The table below lists the band gap and electron affinity of 7 sheets that contain tungsten, all calculated with PBE in CP2K. Before the calculations, the structures were relaxed with a different method, rev-vdW-DF2.

| crystal | form | band gap (eV) | electron affinity (eV) |
|---|---|---|---|
| WTe2 | 2 layers | 1.1 | 2.883 |
| WSe2 | 4 layers | 1.2 | 3.641 |
| WMoTe4 | 2 layers | 1.0 | 3.655 |
| WS2 | single layer | 1.9 | 3.800 |
| WO2 | 4 layers | 1.1 | 5.084 |
| WBr2O2 | 2 layers | 0.7 | 6.063 |
| WO2F2 | single layer | 2.0 | 6.794 |

Across this set, knowing the electron affinity of a crystal says little about its band gap. WO2F2 stands out with the largest band gap, 2.0 eV, whereas the smallest value, 0.7 eV, is found for WBr2O2.